Below are 9 titanium-doped crystals. The gap between filled and empty levels, change in volume per atom, distance to the site's neighbours and maximum atomic spin moment shown for them are r2SCAN+D3(BJ)-ATM results from the unnamed code.

```
crystal   crystal structure                      defect  gap between filled and empty levels (eV)  change in volume (%)  mean distance to neighbours (Å)  max. spin moment of an atom (μB)
Al4Bi2O9               Pbam  Ti-doped, cell of 30 atoms                                     0.997                 −1.15                             1.98                               0.6
LaVO4                P2_1/c  Ti-doped, cell of 24 atoms                                     0.900                  1.16                             1.83                               0.6
ZnS                wurtzite  Ti-doped, cell of 36 atoms                                     0.791                  1.08                             2.43                               1.5
SrMoO4               I4_1/a  Ti-doped, cell of 24 atoms                                     0.642                  0.48                             1.83                               0.7
GaCuSe2               I-42d  Ti-doped, cell of 32 atoms                                     0.396                  0.55                             2.48                               0.9
Na3VO4                I-42m  Ti-doped, cell of 32 atoms                                     0.189                  1.35                             1.81                               0.2
MgO               rock salt  Ti-doped, cell of 54 atoms                                     0.000                  0.71                             2.15                               1.4
ZnWO4                  P2/c  Ti-doped, cell of 24 atoms                                     0.000                 −0.65                             1.98                               0.4
SrBi2O6               P-31m  Ti-doped, cell of 27 atoms                                     0.000                 −2.28                             1.97                               0.2
```

Now compare the distance to the site's neighbours with the maximum atomic spin moment. Crystals whose distance to the site's neighbours is larger mostly have a larger maximum atomic spin moment too. This is a tendency, not a strict rule. Compare Ti-doped ZnWO4 with Ti-doped SrMoO4. The distance to the site's neighbours is 1.98 Å for Ti-doped ZnWO4 and 1.83 Å for Ti-doped SrMoO4. The maximum atomic spin moment is 0.4 μB for Ti-doped ZnWO4 and 0.7 μB for Ti-doped SrMoO4. So here the trend breaks, since the maximum atomic spin moment of Ti-doped ZnWO4 is smaller. In the table, Ti-doped GaCuSe2 has the largest distance to the site's neighbours. That value is 2.48 Å. At the other end sits Ti-doped Na3VO4, with 1.81 Å.